## Crystals of three elements: band gaps

For 8 crystals of three elements, the band gaps were calculated in CP2K with PBEsol. The results are tabulated here. All structures had been relaxed with r2SCAN prior to the calculations. The column of mean atomic mass comes from the chemical formula alone.

| crystal | band gap (eV) | mean atomic mass (u) |
|---|---|---|
| NbAlO4 (C2/m) | 3.51 | 30.6 |
| Ge5SnN8 (Pm) | 1.64 | 42.4 |
| LaAlO3 (R3m) | 3.24 | 42.8 |
| Nb2AlN (P6_3/mmc) | 0.00 | 56.7 |
| Ni3PtSi4 (Pm) | 0.00 | 60.4 |
| BaSrO2 (P-6m2) | 2.59 | 64.2 |
| NbMoC (P4/nmm) | 0.00 | 67.0 |
| Zn2CdCu (P4/mmm) | 0.00 | 76.7 |

Of the listed crystals, 3 contain oxygen. Their mean band gap is 3.11 eV, against 0.33 eV for the remainder. A larger band gap mostly goes with a lower mean atomic mass in this table. Compare BaSrO2 and Nb2AlN: band gap 2.59 eV against 0.00 eV, mean atomic mass 64.2 u against 56.7 u. Despite the larger band gap, BaSrO2 has the higher mean atomic mass.